### Densities of states near the Fermi level of crystals of two elements

Listed below are the densities of states near the Fermi level of 15 crystals of two elements, as calculated with WC in GPAW. The geometries come from an earlier relaxation with PBEsol. Of the listed quantities, only the mean atomic mass is not a calculated result, since the formula fixes it.

| crystal | DOS within 0.2 eV of the Fermi level (states/eV per atom) | mean atomic mass (u) |
|---|---|---|
| MnSi (P2_13) | 0.675 | 41.51 |
| ZrCo2 (cubic Laves) | 1.237 | 69.70 |
| Ni3Pd (Cu3Au type) | 1.613 | 70.62 |
| MnCo (CsCl type) | 0.869 | 56.94 |
| HfCo2 (cubic Laves) | 1.346 | 98.79 |
| Co3Ir (P-6m2) | 1.273 | 92.25 |
| Ga3Co (P4/mmm) | 0.489 | 67.03 |
| IrO2 (rutile) | 0.480 | 74.74 |
| WO2 (rutile) | 0.285 | 71.95 |
| MnNi7 (Cmmm) | 1.434 | 58.22 |
| SiC (Pmma) | 0.190 | 20.05 |
| In4Au (Ccce) | 0.368 | 131.25 |
| FeCo4 (C2/m) | 1.015 | 58.32 |
| Na3In (I4/mmm) | 0.550 | 45.95 |
| MnPd7 (Cmmm) | 1.551 | 99.98 |

The highest density of states near the Fermi level in the table belongs to Ni3Pd, at 1.613 states/eV per atom, and the lowest to SiC, at 0.190 states/eV per atom. In this table, mean atomic mass and density of states near the Fermi level show no clear relation. With mean atomic mass values of 70.62 u and 71.95 u, Ni3Pd and WO2 are almost alike in this respect. Their density of states near the Fermi level, however, differs clearly, at 1.613 states/eV per atom and 0.285 states/eV per atom.